Computed defect formation energy, maximum atomic spin moment and density of states near the Fermi level for a set of point defects in crystals that contain manganese

For 10 point defects in crystals that contain manganese, the defect formation energy, maximum atomic spin moment and density of states near the Fermi level were calculated with PBEsol, using the unnamed plane-wave code. The results are given in the table below.

\begin{tabular}{lrrrrr}
\hline
crystal & crystal structure & defect & defect formation energy (eV) & max. spin moment of an atom (μB) & DOS within 0.4 eV of the Fermi level (states/eV per atom) \\
\hline
NaMnP & P4/nmm & Mn-on-Na antisite, cell of 24 atoms & 0.58 & 2.95 & 0.6 \\
MnP & Pnma & P-on-Mn antisite, cell of 32 atoms & 1.48 & 1.41 & 0.7 \\
MnGaPt & P6\_3/mmc & Mn-on-Ga antisite, cell of 36 atoms & 1.66 & 3.37 & 0.6 \\
LaMnSi2 & Cmcm & Mn interstitial, cell of 33 atoms & 1.67 & 1.71 & 0.6 \\
MnPt5P & P4/mmm & P interstitial, cell of 29 atoms & 1.87 & 3.88 & 0.4 \\
MnCoB2 & I-4m2 & B vacancy (site 2 of 2), cell of 31 atoms & 2.03 & 1.59 & 0.7 \\
YMnCo & Imma & Y vacancy, cell of 35 atoms & 2.05 & 2.40 & 1.2 \\
MnCuSb & I-4m2 & Sb vacancy, cell of 23 atoms & 2.92 & 3.88 & 0.4 \\
MnCrO4 & Cmmm & O vacancy (next to 1 Cr and 2 Mn), cell of 23 atoms & 3.17 & 2.27 & 0.4 \\
Hf2Mn & Fd-3m & Hf vacancy (14-fold site), cell of 23 atoms & 3.70 & 1.52 & 1.0 \\
\hline
\end{tabular}

At the upper end of the defect formation energy values is the Hf vacancy in Hf2Mn, with 3.70 eV. At the lower end is the Mn-on-Na antisite in NaMnP, with 0.58 eV. Knowing the maximum atomic spin moment of a crystal in this table says little about its defect formation energy. Of the crystals in the table, 3 contain phosphorus. Their mean defect formation energy is 1.31 eV, while the remaining crystals average 2.46 eV. The energies listed assume neutral defects and atoms exchanged with the pure elements.